Calculated with r2SCAN in VASP, the density of states near the Fermi level, substitution energy and distance to the site's neighbours of 20 antimony-doped crystals are collected in the table below.

```
crystal,crystal structure,defect,DOS within 0.4 eV of the Fermi level (states/eV per atom),substitution energy (eV),mean distance to neighbours (Å)
TaNbMo4P6,Cm,"Sb-doped, cell of 24 atoms",0.422,2.631,2.66
Ir2P,antifluorite,"Sb-doped, cell of 24 atoms",0.320,2.369,2.56
Co2NiS4,spinel,"Sb-doped, cell of 28 atoms",0.428,2.188,2.46
ReMoTe2S2,Imm2,"Sb-doped, cell of 24 atoms",0.394,1.899,2.71
Si3GeSnC3,P3m1,"Sb-doped, cell of 32 atoms",0.165,1.772,2.66
AlRu,CsCl type,"Sb-doped, cell of 32 atoms",0.560,1.577,2.78
CdSnSe2,P4/mmm,"Sb-doped, cell of 32 atoms",0.168,1.514,2.94
Mo3Ge,Pm-3n,"Sb-doped, cell of 32 atoms",0.493,1.126,2.82
CrO2,P4_2/mnm,"Sb-doped, cell of 24 atoms",0.257,1.092,1.97
V3Si,Pm-3n,"Sb-doped, cell of 32 atoms",1.124,1.041,2.73
AgBiTe2,R-3m,"Sb-doped, cell of 28 atoms",0.281,0.825,3.03
Si,I4_1/amd,"Sb-doped, cell of 48 atoms",0.355,0.724,2.80
InP,rock salt,"Sb-doped, cell of 32 atoms",0.460,0.547,2.92
V3Ge,Pm-3n,"Sb-doped, cell of 32 atoms",1.139,0.528,2.73
Ti4AlGeC2,P-6m2,"Sb-doped, cell of 32 atoms",0.385,0.505,2.95
BaCu2As2,I4/mmm,"Sb-doped, cell of 25 atoms",0.434,0.336,2.65
GeSn,P3m1,"Sb-doped, cell of 24 atoms",0.161,0.278,2.85
La2BiO2,I4/mmm,"Sb-doped, cell of 25 atoms",0.159,-0.126,3.93
PdSe2,Pa-3,"Sb-doped, cell of 24 atoms",0.531,-0.350,2.63
Sc5Pb3,P6_3/mcm,"Sb-doped, cell of 32 atoms",0.703,-0.910,3.18
```

In these data, distance to the site's neighbours and density of states near the Fermi level do not appear to be related in any clear way. The highest density of states near the Fermi level in the table belongs to Sb-doped V3Ge (1.139 states/eV per atom), the lowest to Sb-doped La2BiO2 (0.159 states/eV per atom). Sb-doped ReMoTe2S2 and Sb-doped V3Si have nearly the same distance to the site's neighbours (2.71 Å and 2.73 Å) but clearly different density of states near the Fermi level, 0.394 states/eV per atom against 1.124 states/eV per atom. Of the crystals in the table, 3 contain tin. Their mean density of states near the Fermi level is 0.165 states/eV per atom, while the remaining ones average 0.497 states/eV per atom. For the defect energies, the defects are neutral and the reference for exchanged atoms is the pure elements.